# Data on formation energy, mean nearest-neighbour distance and density of states near the Fermi level for crystals that contain hafnium

Values of formation energy, mean nearest-neighbour distance and density of states near the Fermi level are given for 6 crystals that contain hafnium. All were calculated with PBEsol in GPAW.

```
crystal,structure,formation energy (eV/atom),mean nearest-neighbour distance (Å),DOS within 0.2 eV of the Fermi level (states/eV per atom)
Hf4ZnPt,C2/m,-0.467,2.851,0.6
ZrHfIn2,P2_1/m,-0.172,2.835,0.7
HfGaCo,P-62m,-0.588,2.541,0.7
HfC,rock salt,-0.997,2.309,0.1
Hf3Zn2Au,P-3m1,-0.258,2.839,1.0
Zr2HfTaSi4,Pmmm,-0.523,2.668,0.5
```

Where the formation energy is higher, the mean nearest-neighbour distance is mostly larger as well. Against the trend, ZrHfIn2, although its formation energy (-0.172 eV/atom) is higher than that of Hf4ZnPt (-0.467 eV/atom), has a mean nearest-neighbour distance of 2.835 Å, which is smaller than the 2.851 Å of Hf4ZnPt. The formation energy is highest for ZrHfIn2 (-0.172 eV/atom) and lowest for HfC (-0.997 eV/atom).